### Table of longitudinal speed of sound, shear modulus and elastic constant C11, crystals that contain thorium

The table lists the longitudinal speed of sound, shear modulus and elastic constant C11 of 15 crystals that contain thorium. All values were calculated with PBEsol in the unnamed plane-wave code.

| crystal | structure | longitudinal speed of sound (km/s) | shear modulus (GPa) | C11 (GPa) |
|---|---|---|---|---|
| ThCu2Si2 | P4/nmm | 5.24 | 69.7 | 219.95 |
| ThB12 | Fm-3m | 9.69 | 212.7 | 476.14 |
| ThLaIr6B4 | P6/mmm | 5.14 | 118.1 | 482.79 |
| ThCo2H2 | P6/mmm | 4.44 | 39.2 | 230.45 |
| ThRh2 | cubic Laves | 4.38 | 56.8 | 229.13 |
| ThLaRu6B4 | P6/mmm | 5.97 | 104.8 | 400.95 |
| ThK2F6 | P-62m | 3.84 | 20.1 | 69.05 |
| ThCo2 | cubic Laves | 4.13 | 42.9 | 205.18 |
| ThIr2 | cubic Laves | 4.29 | 86.5 | 307.13 |
| ThAl8Pd4 | I4/mmm | 5.85 | 74.7 | 258.80 |
| ThTeO | P4/nmm | 4.32 | 62.4 | 188.91 |
| ThSi2 | I4_1/amd | 4.84 | 53.4 | 173.60 |
| ThAl4C4 | I4/m | 7.32 | 104.8 | 313.21 |
| ThLaAg4 | P6/mmm | 3.37 | 27.9 | 140.55 |
| ThSiO4 | I4_1/amd | 6.17 | 59.8 | 314.98 |

Top of the range in longitudinal speed of sound: ThB12, 9.69 km/s. Bottom: ThLaAg4, 3.37 km/s. A higher elastic constant C11 usually goes with a higher longitudinal speed of sound in this table. ThLaIr6B4 goes against this. Its elastic constant C11 is higher than that of ThAl4C4 (482.79 GPa against 313.21 GPa). Yet its longitudinal speed of sound is lower (5.14 km/s against 7.32 km/s).